For 16 crystals that contain scandium, the table gives the volume per atom and density as calculated with PET-OMAD-S in UPET 0.3.1. The formula gives the mean atomic mass, so no calculation enters it.

| crystal | volume per atom (Å³) | mean atomic mass (u) | density (g/cm³) |
|---|---|---|---|
| LaSc3N4 (Pm-3m) | 13.2 | 41 | 5.2 |
| Sc2AsN (Cm) | 18.9 | 45 | 3.9 |
| ScAl2GaN4 (P3m1) | 11.6 | 28 | 4.0 |
| ScInGeSe4 (I-4m2) | 23.5 | 78 | 5.5 |
| ScAlIn2N4 (Pm) | 13.8 | 45 | 5.4 |
| ScInAg2 (Heusler) | 18.6 | 94 | 8.4 |
| Sc3AlC (Pm-3m) | 17.8 | 35 | 3.2 |
| Sc3Ga3WO12 (R3) | 10.8 | 38 | 5.8 |
| La2ScInO6 (P2_1/c) | 13.8 | 53 | 6.4 |
| Sc2TaBiN4 (P-6m2) | 12.0 | 67 | 9.3 |
| MgSc2N (P6_3/mmc) | 17.3 | 32 | 3.1 |
| ScTaAlAs (Pmmn) | 18.8 | 82 | 7.3 |
| YScB2N4 (P4/mmm) | 10.8 | 26 | 4.1 |
| Sc2BN3 (P3m1) | 11.6 | 24 | 3.4 |
| Sc2CuAg (P4/mmm) | 18.0 | 65 | 6.0 |
| ScPbS2 (P4/mmm) | 21.6 | 79 | 6.1 |

The table shows a tendency for mean atomic mass and density to rise together. Compare ScInGeSe4 with La2ScInO6: ScInGeSe4 has the higher mean atomic mass, 78 u against 53 u, while its density of 5.5 g/cm³ is lower than the 6.4 g/cm³ of La2ScInO6. With a volume per atom of 23.5 Å³ against 13.8 Å³, ScInGeSe4 spreads its mass over more space than La2ScInO6 does. That is why it is less dense even with the heavier atoms. We see the same break for Sc3AlC compared with YScB2N4. The mean atomic mass of Sc3AlC is higher, at 35 u against 26 u for YScB2N4, while its density is lower, at 3.2 g/cm³ against 4.1 g/cm³. Although Sc3AlC has the heavier atoms, it has the lower density. Its volume per atom of 17.8 Å³, against 10.8 Å³ for YScB2N4, more than makes up for the extra mass. The density ranges from 3.1 g/cm³ for MgSc2N to 9.3 g/cm³ for Sc2TaBiN4.